### Table of volume per atom and minimum direct gap for crystals that contain rubidium

All entries in the table come from r2SCAN+D4 calculations in VASP 6.6.1 and give the volume per atom and minimum direct gap of 11 crystals that contain rubidium.

```
crystal               volume per atom (Å³)  minimum direct gap (eV)
RbCdCO3F (P-6m2)                     14.54                     2.43
Rb2Te (antifluorite)                 51.69                     2.51
Rb2Se (antifluorite)                 43.10                     2.53
Rb2S (antifluorite)                  38.78                     2.76
Rb3TeF (Pm-3m)                       33.42                     2.83
RbCaIBr2 (Pmma)                      39.36                     4.23
CsRbIBr (P4/mmm)                     50.45                     4.45
RbI (rock salt)                      49.91                     4.48
RbBr (rock salt)                     41.07                     4.92
RbCl (rock salt)                     35.77                     5.59
RbF (rock salt)                      22.23                     6.50
```

The table shows no clear relation between volume per atom and minimum direct gap. Replacing one element by the next member down its group lowers the minimum direct gap each time (RbF 6.50 eV, RbCl 5.59 eV, RbBr 4.92 eV, RbI 4.48 eV).